## Crystals with the wurtzite structure: lattice parameter c, density and minimum optical phonon frequency

I calculated the lattice parameter c, density and minimum optical phonon frequency of 10 crystals with the wurtzite structure with PBE+D3(BJ), using GPAW, and the table lists the results.

```
crystal	c (Å)	density (g/cm³)	min. optical phonon at Γ (cm⁻¹)
HgSe	7.16	7.841	17.21
HgTe	7.59	7.780	14.95
HgS	6.85	7.404	21.63
CdO	5.72	6.487	53.01
CdTe	7.53	5.816	24.26
InAs	7.08	5.545	36.31
GaAs	6.63	5.185	52.00
CuCl	6.29	4.285	29.29
MgTe	7.39	3.833	34.99
AlAs	6.58	3.707	66.85
```

Where one crystal has a higher minimum optical phonon frequency than another, its density is usually lower. CdO has a higher minimum optical phonon frequency than CuCl (53.01 cm⁻¹ against 29.29 cm⁻¹), yet its density is higher: 6.487 g/cm³ against 4.285 g/cm³. In the series AlAs 3.707 g/cm³, GaAs 5.185 g/cm³, InAs 5.545 g/cm³ a single element is replaced by the next one down its group each time, and each replacement raises the density.